Here you'll find 13 crystals of space group P3m1. For each, the formation energy and volume per atom were calculated with PBE+D3(BJ) in VASP 6.6.1.

```
crystal    formation energy (eV/atom)  volume per atom (Å³)
GaIn3Se4                        -0.48                  28.2
ZrHfTe3Se                       -0.97                  27.4
HfTeSe                          -1.07                  26.5
HfPtSnSe6                       -0.68                  23.3
Ta2Te2SeS                       -0.62                  22.5
PtWTe2Se2                       -0.09                  22.4
Ta4Se7S                         -0.85                  20.8
Pt3Se5S                         -0.39                  19.3
Nb2W2SeS7                       -0.99                  18.3
Mo8TeSe3                         0.22                  16.8
LiSbO2                          -1.46                  14.8
VAsF                            -1.10                  14.1
AlGa2N3                         -0.61                  10.6
```

There is no clear connection between the volume per atom and the formation energy for these crystals. On average, the formation energy is -0.59 eV/atom for the 10 crystals that contain selenium and -1.06 eV/atom for the rest.